### On the density of states near the Fermi level and defect formation energy of point defects in crystals that contain molybdenum

Calculations with LDA in the unnamed plane-wave code were made for 8 point defects in crystals that contain molybdenum, and the density of states near the Fermi level and defect formation energy obtained from them are listed below.

```
crystal     crystal structure                                      defect  DOS within 0.4 eV of the Fermi level (states/eV per atom)  defect formation energy (eV)
Nb2MoN3                  Cmcm            C interstitial, cell of 37 atoms                                                      0.312                           4.6
MoN                    P6_3mc            O interstitial, cell of 49 atoms                                                      0.386                           3.2
VMoN2                P6_3/mmc                 N vacancy, cell of 31 atoms                                                      0.465                           3.0
Nb2PtIrMo4                 Pm  Nb vacancy (site 1 of 2), cell of 31 atoms                                                      0.974                           3.0
Ru3Mo                P6_3/mmc                Ru vacancy, cell of 23 atoms                                                      0.968                           2.9
ReMoS4                      –         Re vacancy, sheet, cell of 35 atoms                                                      0.185                           1.5
W3Mo5N8                    Pm  Mo vacancy (site 4 of 5), cell of 31 atoms                                                      0.362                           1.0
Zr2NbMoN4                Pmm2            H interstitial, cell of 33 atoms                                                      0.341                           0.5
```

Of all the crystals listed, the Nb vacancy in Nb2PtIrMo4 had the highest density of states near the Fermi level and the Re vacancy in ReMoS4 the lowest. The values of the defect formation energy were scattered without a clear pattern when set against the density of states near the Fermi level. Averaged over the 5 crystals that contain nitrogen, the density of states near the Fermi level came to 0.373 states/eV per atom, against 0.709 states/eV per atom for the remaining crystals. Energies of the neutral defects were calculated for atoms exchanged with the pure elements.